### Calculated density of states near the Fermi level, defect formation energy and maximum shift of a host atom of point defects in crystals that contain platinum

This table reports calculated density of states near the Fermi level, defect formation energy and maximum shift of a host atom for 12 point defects in crystals that contain platinum. All values come from rev-vdW-DF2 calculations performed in VASP 6.6.1.

| crystal | crystal structure | defect | DOS within 0.4 eV of the Fermi level (states/eV per atom) | defect formation energy (eV) | max. shift of a host atom (Å) |
|---|---|---|---|---|---|
| PtSe2 | CdI2 type | Se interstitial, +2.4% biaxial strain in the (0001) plane, cell of 28 atoms | 0.4 | 2.48 | 1.5 |
| TiPtSe2S2 | P-3m1 | Ti vacancy, cell of 23 atoms | 0.3 | 5.89 | 0.7 |
| Pt3Se4S2 | C2/m | Pt-on-S antisite, cell of 27 atoms | 0.2 | 0.92 | 0.5 |
| Pt3TeSe4S | Cm | Te-on-Pt antisite (next to 2 S and 4 Se), cell of 27 atoms | 0.3 | 1.41 | 0.3 |
| Pt2SnSe6 | P-3m1 | Sn vacancy, cell of 35 atoms | 0.4 | 3.20 | 0.3 |
| Pt2TeSeS2 | P3m1 | Pt interstitial, cell of 25 atoms | 0.3 | 1.97 | 0.3 |
| PtSeS | P3m1 | Pt vacancy (next to 6 S), cell of 35 atoms | 0.4 | 3.48 | 0.2 |
| Pt2Se3S | P3m1 | S vacancy, cell of 23 atoms | 0.3 | 1.96 | 0.2 |
| ZrPtSe2S2 | P3m1 | Se-on-Pt antisite, cell of 24 atoms | 0.2 | 1.73 | 0.2 |
| PtSnSe4 | P-3m1 | Se-on-Pt antisite, cell of 24 atoms | 0.3 | 1.59 | 0.2 |
| Pt4TeSe3S4 | Cm | S-on-Se antisite (site 3 of 3), cell of 24 atoms | 0.2 | −0.10 | 0.1 |
| PtMoTe4 | P-6m2 | Te vacancy (next to 3 Mo), cell of 23 atoms | 0.6 | 3.21 | 0.1 |

On the whole, a higher defect formation energy is accompanied by a higher density of states near the Fermi level. One departure from the trend concerns the Ti vacancy in TiPtSe2S2 and the Se interstitial in PtSe2. With 5.89 eV against 2.48 eV, the Ti vacancy in TiPtSe2S2 has the higher defect formation energy, but its density of states near the Fermi level (0.3 states/eV per atom) is lower than that of the Se interstitial in PtSe2 (0.4 states/eV per atom). The Se-on-Pt antisite in ZrPtSe2S2 and the Te-on-Pt antisite in Pt3TeSe4S likewise do not follow the tendency. The Se-on-Pt antisite in ZrPtSe2S2 shows the higher defect formation energy, 1.73 eV compared with 1.41 eV for the Te-on-Pt antisite in Pt3TeSe4S, but its density of states near the Fermi level, 0.2 states/eV per atom, is lower than the 0.3 states/eV per atom of the Te-on-Pt antisite in Pt3TeSe4S. The highest defect formation energy in the table belongs to the Ti vacancy in TiPtSe2S2, with 5.89 eV. At the other end of the range lies the S-on-Se antisite in Pt4TeSe3S4, with −0.10 eV. For the Sn vacancy in Pt2SnSe6 the defect formation energy is 3.20 eV, for the Te vacancy in PtMoTe4 it is 3.21 eV, practically the same. Their density of states near the Fermi level, however, is 0.4 states/eV per atom and 0.6 states/eV per atom respectively. All defects are taken as neutral. Their energies are given for atoms exchanged with the pure elements.